### Films that contain iron: work function and maximum atomic spin moment

Below are 14 films that contain iron with their work function and maximum atomic spin moment. All values come from LDA calculations run in Quantum ESPRESSO. Before these calculations, all structures had been relaxed with PBEsol.

\begin{tabular}{lrrrr}
\hline
crystal & crystal structure & film & work function (eV) & max. spin moment of an atom (μB) \\
\hline
Fe2O3(0001) & R-3c & 6.6 Å & 4.6 & 2.97 \\
FeRu2(0001) & – & 13 Å, Fe at the surface & 4.9 & 2.47 \\
FeRh(0001) & – & 9 Å, Fe at the surface & 4.9 & 2.73 \\
FeNiPd(010) & Imm2 & 8.8 Å & 5.0 & 2.98 \\
FeNi(110) & P4/mmm & 8.7 Å & 5.0 & 2.85 \\
FeNi4(100) & – & 7 Å, Ni at the surface & 5.2 & 2.67 \\
FeCo(110) & CsCl type & 9.9 Å & 5.2 & 2.80 \\
FePt(110) & – & 8 Å, Fe at the surface & 5.3 & 3.06 \\
FeB(001) & Cmcm & 8.9 Å & 5.4 & 1.55 \\
FePd3(111) & Cu3Au type & 11.0 Å & 5.4 & 3.26 \\
FeCoNi(0001) & – & 12 Å, Fe at the surface & 5.5 & 2.28 \\
FePt2Ru(110) & – & 8 Å, Ru at the surface & 5.6 & 2.68 \\
FeNi3Pt(100) & – & 7 Å, Pt at the surface & 5.6 & 2.66 \\
MgFeF4(100) & Cmmm & 13.3 Å & 5.8 & 3.40 \\
\hline
\end{tabular}

The maximum atomic spin moment is largest for MgFeF4(100) and smallest for FeB(001), with values of 3.40 μB and 1.55 μB. Knowing the work function of a crystal in this table says little about its maximum atomic spin moment.